The distance to the site's neighbours, change in volume per atom and gap between filled and empty levels of tellurium-doped crystals

The table lists 6 tellurium-doped crystals with their distance to the site's neighbours, change in volume per atom and gap between filled and empty levels. All values were calculated with PBEsol in the unnamed plane-wave code.

```
crystal  crystal structure                      defect  mean distance to neighbours (Å)  change in volume (%)  gap between filled and empty levels (eV)
SiO2                 I-42d  Te-doped, cell of 24 atoms                            1.968                   1.2                                       4.0
MgO              rock salt  Te-doped, cell of 54 atoms                            2.354                   4.3                                       1.2
GeS2                 I-42d  Te-doped, cell of 48 atoms                            2.544                   1.6                                       1.8
Al4As3P               Amm2  Te-doped, cell of 64 atoms                            2.694                   0.9                                       0.0
Ge                P6_3/mmc  Te-doped, cell of 72 atoms                            2.735                   1.4                                       0.0
Cd4Se3S                 Cm  Te-doped, cell of 32 atoms                            2.758                   1.3                                       0.5
```

Crystals with a larger gap between filled and empty levels mostly have a smaller distance to the site's neighbours. Te-doped Cd4Se3S and Te-doped Al4As3P go against this. Te-doped Cd4Se3S has a larger gap between filled and empty levels (0.5 eV against 0.0 eV), yet its distance to the site's neighbours is larger (2.758 Å against 2.694 Å).